### Minimum optical phonon frequency, volume per atom and maximum zone-centre phonon frequency without LO shift of crystals of space group Pmn2_1 that contain oxygen

The table below lists the minimum optical phonon frequency, volume per atom and maximum zone-centre phonon frequency without LO shift of 11 crystals of space group Pmn2_1 that contain oxygen, all calculated with PBEsol in the unnamed plane-wave code.

| crystal | min. optical phonon at Γ (cm⁻¹) | volume per atom (Å³) | max. phonon at Γ, no LO shift (cm⁻¹) |
|---|---|---|---|
| AlHO2 | 275.4 | 7.02 | 2199.8 |
| SiGeO4 | 177.8 | 8.63 | 894.0 |
| GaHO2 | 151.1 | 7.84 | 2231.9 |
| InHO2 | 100.8 | 9.94 | 2098.3 |
| HfGeO4 | 89.8 | 10.94 | 798.8 |
| Li3TaO4 | 88.2 | 11.14 | 833.0 |
| LuHO2 | 82.6 | 10.66 | 2657.6 |
| ZnCdO2 | 57.8 | 13.66 | 525.3 |
| TaCrO4 | 45.3 | 11.78 | 739.5 |
| NbCrO4 | 44.8 | 11.57 | 683.4 |
| TiWO5 | 23.5 | 13.07 | 977.6 |

Most of the time, the crystals whose volume per atom is larger are the ones whose minimum optical phonon frequency is lower. One case that goes against this is ZnCdO2 compared with NbCrO4. With a volume per atom of 13.66 Å³ against 11.57 Å³, ZnCdO2 has the larger volume per atom, but its minimum optical phonon frequency of 57.8 cm⁻¹ is higher than the 44.8 cm⁻¹ of NbCrO4. Looking at the volume per atom, the two ends are ZnCdO2 (13.66 Å³) and AlHO2 (7.02 Å³). We can follow a single element down its group in AlHO2 7.02 Å³, GaHO2 7.84 Å³, InHO2 9.94 Å³. The volume per atom increases at each step. On average, the volume per atom is 8.87 Å³ for the 4 crystals that contain hydrogen and 11.54 Å³ for the rest.